# Computed distance to the site's neighbours, maximum atomic spin moment and change in volume per atom for magnesium-doped crystals

For 9 magnesium-doped crystals, we calculated the distance to the site's neighbours, maximum atomic spin moment and change in volume per atom. The calculations used PBEsol and were carried out in VASP.

| crystal | crystal structure | defect | mean distance to neighbours (Å) | max. spin moment of an atom (μB) | change in volume (%) |
|---|---|---|---|---|---|
| Sc2AlInO6 | R3 | Mg-doped, cell of 40 atoms | 2.1174 | 0.1 | -0.46 |
| Li6CoCl8 | Fm-3m | Mg-doped, cell of 30 atoms | 2.4816 | 2.2 | 0.38 |
| HfO2 | Pca2_1 | Mg-doped, cell of 24 atoms | 2.1912 | 0.4 | 0.40 |
| MnFe2Si | Heusler | Mg-doped, cell of 32 atoms | 2.4590 | 2.5 | 0.59 |
| MnNi6Pt | Fm-3m | Mg-doped, cell of 32 atoms | 2.5621 | 3.4 | 0.60 |
| LaCuO2 | R-3m | Mg-doped, cell of 32 atoms | 1.8783 | 0.1 | 0.62 |
| Co3O4 | Fd-3m | Mg-doped, cell of 28 atoms | 1.9451 | 2.2 | 0.99 |
| LiVO2 | P4/mmm | Mg-doped, cell of 32 atoms | 2.0195 | 1.4 | 2.28 |
| KFeSe2 | C2/c | Mg-doped, cell of 32 atoms | 2.5283 | 2.9 | 2.32 |

Look down the table, and a pattern appears. A larger distance to the site's neighbours generally goes with a larger maximum atomic spin moment. Compare Mg-doped HfO2 with Mg-doped Co3O4. The distance to the site's neighbours is 2.1912 Å for Mg-doped HfO2 and 1.9451 Å for Mg-doped Co3O4. The maximum atomic spin moment is 0.4 μB for Mg-doped HfO2 and 2.2 μB for Mg-doped Co3O4. So Mg-doped HfO2 has the larger distance to the site's neighbours but the smaller maximum atomic spin moment. The 5 crystals that contain oxygen have a mean maximum atomic spin moment of 0.8 μB. The others average 2.8 μB.